**Longitudinal speed of sound, elastic constant C12 and density across crystals of two elements**

Take 16 crystals of two elements. Their longitudinal speed of sound, elastic constant C12 and density, as listed below, were obtained from PET-OMAD-S calculations in UPET.

```
crystal   structure  longitudinal speed of sound (km/s)  C12 (GPa)  density (g/cm³)
K3P        P6_3/mmc                                3.56         13             1.80
CaSi2        P4_132                                5.72         61             2.53
K3Bi       P6_3/mmc                                2.47          9             3.08
TiP       rock salt                                7.50         53             4.37
CdS          P6_3mc                                4.12         53             4.85
Li3Bi         Fm-3m                                3.20         23             5.19
SiSn7          P3m1                                3.54         31             5.45
GeSe            R3m                                3.64         27             5.72
InAs           Pa-3                                3.75         36             6.14
Ni3S2           R32                                5.98        136             6.22
NbAs        WC type                                5.74         89             8.14
RuSi      CsCl type                                6.78        147             8.71
LuGa3    Cu3Au type                                3.60         51             8.94
YPb3     Cu3Au type                                2.47         53            10.61
W3As4        I4/mmm                                4.75        151            12.85
W4Mo3        I4/mmm                                5.23        202            15.62
```

Put the elastic constant C12 next to the longitudinal speed of sound. Where the elastic constant C12 is higher, the longitudinal speed of sound is mostly higher as well. W3As4 and TiP break the pattern. The elastic constant C12 of W3As4 is higher: 151 GPa against 53 GPa. But its longitudinal speed of sound is lower: 4.75 km/s against 7.50 km/s.